Calculations with PET-MAD-S 1.6, run in UPET 0.3.1, provide the volume per atom, formation energy and density of the 9 crystals of space group Cmcm listed below. The mean atomic mass is not a result of the calculations but follows directly from the chemical formula.

```
crystal   volume per atom (Å³)  formation energy (eV/atom)  density (g/cm³)  mean atomic mass (u)
HfTa2C3                   11.5                      −0.871           13.889                    96
ZnCu2                     12.1                      −0.103            8.789                    64
V3Ru                      13.2                      −0.310            7.963                    63
LiAg                      16.8                      −0.115            5.679                    57
ScCu                      17.7                      −0.269            5.077                    54
ScGe                      19.1                      −0.901            5.110                    59
Na2AgSb                   26.1                      −0.448            4.377                    69
Na2LiTe3                  29.7                      −0.827            4.065                    73
Cs2AgBi                   43.9                      −0.433            5.514                   146
```

A higher density is usually accompanied by a smaller volume per atom in this table. Not every pair follows the trend. Cs2AgBi, whose density is higher than that of ScCu (5.514 g/cm³ versus 5.077 g/cm³), has a volume per atom of 43.9 Å³, which is larger than the 17.7 Å³ found for ScCu. The higher density of Cs2AgBi compared with ScCu, despite its larger volume per atom, follows from the mean atomic mass, which is 146 u for Cs2AgBi and 54 u for ScCu. At the upper end of the range of densities stands HfTa2C3 with 13.889 g/cm³, and at the lower end Na2LiTe3 with 4.065 g/cm³.